The table lists band gap and electron affinity for 16 films with (111) faces, all calculated at the r2SCAN level with VASP. Relaxation of the structures was done separately, with PBEsol, before the runs listed here.

\begin{tabular}{lrrrr}
\hline
crystal & crystal structure & film & band gap (eV) & electron affinity (eV) \\
\hline
Ca2OsH6(111) & Fm-3m & 8.3 Å & 3.07 & 0.8 \\
CaF2(111) & fluorite & 15.6 Å & 7.66 & 0.9 \\
Sr3Cl2F4(111) & – & 10 Å, Cl at the surface & 5.97 & 3.0 \\
Si(111) & diamond & 15.7 Å, H-capped & 1.10 & 3.8 \\
Si3Cl(111) & – & 9 Å, H-capped, Cl at the surface & 1.15 & 4.7 \\
Cs2TeI6(111) & Fm-3m & 20.1 Å & 1.57 & 4.3 \\
SrF2(111) & fluorite & 16.6 Å & 7.32 & 0.8 \\
Si3H(111) & – & 9 Å, H-capped, H at the surface & 1.34 & 3.6 \\
Mg2Si(111) & antifluorite & 18.3 Å & 0.65 & 2.7 \\
CaClF(111) & – & 8 Å, F at the surface & 5.46 & 1.1 \\
Si3F(111) & – & 9 Å, H-capped, F at the surface & 1.11 & 5.8 \\
Na2O(111) & antifluorite & 19.2 Å & 2.10 & 1.1 \\
C(111) & diamond & 12.3 Å, H-capped & 3.15 & 0.4 \\
Sr3H2F4(111) & – & 10 Å, H at the surface & 4.96 & 0.9 \\
CaICl(111) & – & 8 Å, I at the surface & 4.77 & 2.7 \\
Cs2SnI6(111) & Fm-3m & 6.7 Å & 0.88 & 5.1 \\
\hline
\end{tabular}

The electron affinity ranges from 0.4 eV for C(111) to 5.8 eV for Si3F(111). Sorting by band gap puts the crystals roughly, but not strictly, in order of falling electron affinity. Compare Sr3Cl2F4(111) with Ca2OsH6(111). The band gap of Sr3Cl2F4(111) is 5.97 eV, that of Ca2OsH6(111) 3.07 eV, and yet the electron affinity of Sr3Cl2F4(111) (3.0 eV) is larger than that of Ca2OsH6(111) (0.8 eV). Averaged over the 5 crystals that contain silicon, the electron affinity is 4.1 eV, against 1.9 eV for the rest.